The table below lists the minimum optical phonon frequency, lattice parameter a and Poisson's ratio of 9 crystals with the cubic Laves structure, all of which I calculated with PET-MAD-S 1.6 in UPET 0.3.1.

| crystal | min. optical phonon at Γ (cm⁻¹) | a (Å) | Poisson's ratio |
|---|---|---|---|
| CdPd2 | -54 | 7.439 | 0.3949 |
| TaNb2 | 101 | 7.614 | 0.3881 |
| SrPd2 | 79 | 7.857 | 0.3544 |
| MgAg2 | -31 | 7.751 | 0.3519 |
| NaAu2 | 64 | 7.869 | 0.3352 |
| V2W | 126 | 6.949 | 0.3295 |
| TaV2 | 146 | 7.100 | 0.3008 |
| NbZn2 | 101 | 7.082 | 0.2746 |
| ZrAl2 | 175 | 7.477 | 0.1555 |

The Poisson's ratio ranges from 0.1555 for ZrAl2 to 0.3949 for CdPd2. As far as I can see, the Poisson's ratio tends to be lower where the minimum optical phonon frequency is higher, with some exceptions. An example that breaks the pattern is TaNb2 compared with NaAu2. Its minimum optical phonon frequency (101 cm⁻¹) is higher than that of NaAu2 (64 cm⁻¹), and still its Poisson's ratio (0.3881) is higher than the 0.3352 of NaAu2.

In the table, a negative frequency stands for an imaginary one, which means the structure is not stable in this form.